This table contains surface energy, band gap and electron affinity of 6 films with (010) faces, computed at the PBEsol level with the unnamed plane-wave code.

<table>
<tr><th>crystal</th><th>crystal structure</th><th>film</th><th>surface energy (J/m²)</th><th>band gap (eV)</th><th>electron affinity (eV)</th></tr>
<tr><td>Pb2TeSe(010)</td><td>C2/m</td><td>11.1 Å</td><td>0.428</td><td>0.217</td><td>4.335</td></tr>
<tr><td>SnPb4TeSe4(010)</td><td>R3m</td><td>8.7 Å</td><td>0.348</td><td>0.775</td><td>3.812</td></tr>
<tr><td>Li3AlGa2O6(010)</td><td>Cm</td><td>4.6 Å</td><td>0.900</td><td>2.452</td><td>3.796</td></tr>
<tr><td>GaHO2(010)</td><td>Pnma</td><td>7.4 Å</td><td>1.367</td><td>2.584</td><td>4.115</td></tr>
<tr><td>La2ScInO6(010)</td><td>P2_1/c</td><td>8.5 Å</td><td>1.186</td><td>2.662</td><td>2.994</td></tr>
<tr><td>ThZrTiO6(010)</td><td>Cm</td><td>5.8 Å</td><td>1.037</td><td>3.213</td><td>2.832</td></tr>
</table>

Pb2TeSe(010) shows the largest electron affinity of the table and ThZrTiO6(010) the smallest. Where the band gap is larger, the electron affinity is usually smaller. One exception is given by GaHO2(010) and SnPb4TeSe4(010), with values of band gap of 2.584 eV and 0.775 eV and values of electron affinity of 4.115 eV and 3.812 eV. Here the crystal with the larger band gap, GaHO2(010), has the larger electron affinity.